For 17 crystals that contain niobium, the table gives the mean nearest-neighbour distance, density and formation energy as we calculate them with SevenNet-l3i5, using SevenNet 0.13.0. The column of mean atomic masses needs no calculation, since the formula fixes it.

```
crystal             mean atomic mass (u)  mean nearest-neighbour distance (Å)  density (g/cm³)  formation energy (eV/atom)
NbAl2 (fluorite)                   48.96                                 2.73              3.9                       0.468
CaZrNbPbO6 (F-43m)                 52.74                                 2.22              6.2                      -2.495
NbAg (Pmma)                       100.39                                 2.80              9.4                       0.296
K2TaNbO6 (C2)                      44.80                                 2.13              4.5                      -2.486
NbAl (P-3m1)                       59.94                                 2.81              5.7                      -0.013
Nb3S4 (P6_3/m)                     58.14                                 2.49              4.9                      -1.111
TaNb2In (P2/m)                    120.40                                 2.82             10.3                       0.325
TaNb2W (F-43m)                    137.65                                 2.85             12.9                      -0.084
Li2TaNbS6 (R-3)                    48.01                                 2.46              4.2                      -0.936
Nb3In (Pm-3n)                      98.38                                 2.75              8.6                       0.014
TiNbN2 (Pmm2)                      42.20                                 2.19              6.6                      -1.275
LaNb2AlO8 (C2)                     39.97                                 1.94              5.5                      -2.764
K2TaNbO6 (P4/mmm)                  44.80                                 2.19              5.6                      -2.552
HfNb2N3 (P-3m1)                    67.72                                 2.20             10.0                      -1.219
Sr2NbPbO6 (Fm-3m)                  57.13                                 2.24              6.0                      -2.239
BaCaZrNbO6 (F-43m)                 45.75                                 2.23              5.3                      -2.903
TaNbV2P4 (Cm)                      62.45                                 2.45              6.9                      -0.833
```

The mean atomic mass tends to rise with the density: where the density is higher, the mean atomic mass is mostly higher too. The tendency does not hold for TiNbN2 and Nb3S4. Although TiNbN2 has the higher density of the two, 6.6 g/cm³ against 4.9 g/cm³, its mean atomic mass of 42.20 u is lower than the 58.14 u of Nb3S4.

For Nb3S4 the mean atomic mass is higher than for TiNbN2, yet the density is lower. This follows from the volume per atom, 19.8 Å³ against 10.5 Å³. The comparison of LaNb2AlO8 with NbAl2 gives a further exception. Although LaNb2AlO8 has the higher density, with 5.5 g/cm³ against 3.9 g/cm³, its mean atomic mass (39.97 u) is lower than the value for NbAl2 (48.96 u). The larger volume per atom of NbAl2, 20.9 Å³ compared with 12.0 Å³, explains why it is less dense than LaNb2AlO8 even though its atoms are heavier. Among the crystals that contain aluminium, 3 in all, the mean density is 5.0 g/cm³. For the rest it is 7.2 g/cm³.